Below are 6 point defects in crystals that contain scandium with their density of states near the Fermi level and maximum atomic spin moment. All values were calculated with PBE in VASP 6.6.1.

```
crystal,crystal structure,defect,DOS within 0.4 eV of the Fermi level (states/eV per atom),max. spin moment of an atom (μB)
ScTaFe3Pt3,P-4m2,"Fe-on-Pt antisite (next to 4 Fe, 4 Pt and 4 Sc), −1% biaxial strain in the (001) plane, cell of 32 atoms",0.750,2.253
ScNi2Si2,I4/mmm,10% Co,0.660,0.351
ScCoSn,Fmmm,12.5% Ni,0.968,0.129
ScTaFeCo,P4mm,"Co-on-Ta antisite, cell of 32 atoms",0.723,1.627
ScCo2,cubic Laves,"H interstitial, cell of 25 atoms",1.158,1.133
BaSc4Si3,P4/mmm,6.25% Mn,0.786,3.647
```

The density of states near the Fermi level and the maximum atomic spin moment seem to vary quite independently of each other in these crystals. Of all the crystals here, the H interstitial in ScCo2 has the highest density of states near the Fermi level (1.158 states/eV per atom) and ScNi2Si2 with 10% Co the lowest (0.660 states/eV per atom). Split the table into the 3 crystals that contain cobalt and the rest, and the mean density of states near the Fermi level is 0.950 states/eV per atom in the first group and 0.732 states/eV per atom in the second.